For 17 crystals of the CsCl type, I give the maximum zone-centre phonon frequency without LO shift and lattice parameter a below. These are calculated values, obtained with PET-MAD-S 1.6 as implemented in UPET. The mean atomic mass needs no calculation. It is fixed by the formula.

| crystal | max. phonon at Γ, no LO shift (cm⁻¹) | mean atomic mass (u) | a (Å) |
|---|---|---|---|
| CsCl | 95.2 | 84.2 | 4.1391 |
| CsH | 426.0 | 67.0 | 3.8190 |
| YMg | 228.5 | 56.6 | 3.8148 |
| CaHg | 126.2 | 120.3 | 3.7601 |
| YZn | 142.4 | 77.1 | 3.5682 |
| LuAg | 112.1 | 141.4 | 3.5217 |
| LuAu | 84.6 | 186.0 | 3.4933 |
| MgZn | 223.8 | 44.8 | 3.2519 |
| ScRu | 207.1 | 73.0 | 3.1949 |
| LiAg | 319.0 | 57.4 | 3.1486 |
| PtRu | 149.2 | 148.1 | 3.0816 |
| GaIr | 170.1 | 131.0 | 3.0232 |
| MgNi | 290.8 | 41.5 | 3.0088 |
| GaRu | 210.7 | 85.4 | 2.9982 |
| RuSi | 246.1 | 64.6 | 2.9141 |
| AlNi | 303.4 | 42.8 | 2.8629 |
| ZnNi | 252.7 | 62.0 | 2.8458 |

Crystals with a higher maximum zone-centre phonon frequency without LO shift mostly have a lower mean atomic mass, though not in every case. Compare CsH with MgZn: CsH has the higher maximum zone-centre phonon frequency without LO shift (426.0 cm⁻¹ versus 223.8 cm⁻¹), but a mean atomic mass (67.0 u) that is higher than that of MgZn (44.8 u).